The table below lists density of states near the Fermi level and work function for 9 films that contain tantalum, all calculated with rev-vdW-DF2 in VASP 6.6.1. We did not relax the structures in this step. That had already been done with PBEsol.

| crystal | crystal structure | film | DOS within 0.2 eV of the Fermi level (states/eV per atom) | work function (eV) |
|---|---|---|---|---|
| TaGe2(0001) | P6_222 | 6.7 Å | 0.946 | 4.5 |
| TaW3(010) | Cmmm | 6.8 Å | 0.862 | 5.1 |
| TaReW(001) | – | 14 Å, Re at the surface | 0.640 | 4.9 |
| TaWMo(001) | – | 14 Å, Mo at the surface | 0.631 | 4.7 |
| TaW2(001) | – | 14 Å, W at the surface | 0.608 | 5.0 |
| HfTaC2(10-10) | R-3m | 5.5 Å | 0.570 | 4.4 |
| TaC(110) | zinc blende | 10.2 Å | 0.421 | 4.3 |
| TaMoN2(10-10) | P-3m1 | 9.9 Å | 0.407 | 4.5 |
| HfTa2C3(001) | I4/mmm | 13.5 Å | 0.330 | 3.9 |

Sorting by work function mostly sorts by density of states near the Fermi level as well: crystals with a larger work function generally show a higher density of states near the Fermi level. TaW2(001) and TaGe2(0001) are a case where it does not hold. TaW2(001) has 5.0 eV for work function and TaGe2(0001) has 4.5 eV, yet the density of states near the Fermi level of TaW2(001) is lower, at 0.608 states/eV per atom against 0.946 states/eV per atom. The 3 crystals that contain carbon have a mean density of states near the Fermi level of 0.440 states/eV per atom, against 0.682 states/eV per atom for the rest. Of all the crystals listed, TaGe2(0001) has the highest density of states near the Fermi level (0.946 states/eV per atom) and HfTa2C3(001) the lowest (0.330 states/eV per atom).